Calculations with revTPSS, carried out in VASP 6.6.1, give the maximum atomic spin moments of the 19 crystals of space group R-3m listed below. The crystal structures had been relaxed beforehand with PBEsol. Unlike the other columns, the mean atomic mass is not calculated but follows directly from the formula.

\begin{tabular}{lrr}
\hline
crystal & max. spin moment of an atom (μB) & mean atomic mass (u) \\
\hline
CoPt & 1.88 & 127.0 \\
FePt & 2.89 & 125.5 \\
Co2RhIr & 1.71 & 103.2 \\
FePd3 & 3.04 & 93.8 \\
FePd & 2.89 & 81.1 \\
InCo3BiS2 & 0.35 & 80.7 \\
NiCu2Ag & 0.21 & 73.4 \\
Co2Cu3 & 1.63 & 61.7 \\
CoNi & 1.66 & 58.8 \\
FeCo3 & 2.37 & 58.2 \\
FeNi3 & 2.52 & 58.0 \\
TlCuF4 & 0.42 & 57.3 \\
FeNi & 2.51 & 57.3 \\
Sc2Fe17C3 & 2.47 & 48.9 \\
MnS & 4.17 & 43.5 \\
InCuF4 & 0.15 & 42.4 \\
NiO & 1.40 & 37.3 \\
Al3Co & 0.67 & 35.0 \\
Li2Cr3SeO8 & 2.67 & 26.9 \\
\hline
\end{tabular}

MnS has the largest maximum atomic spin moment in the table, 4.17 μB, and InCuF4 the smallest maximum atomic spin moment, 0.15 μB. Comparing maximum atomic spin moment with mean atomic mass across the table reveals no clear pattern.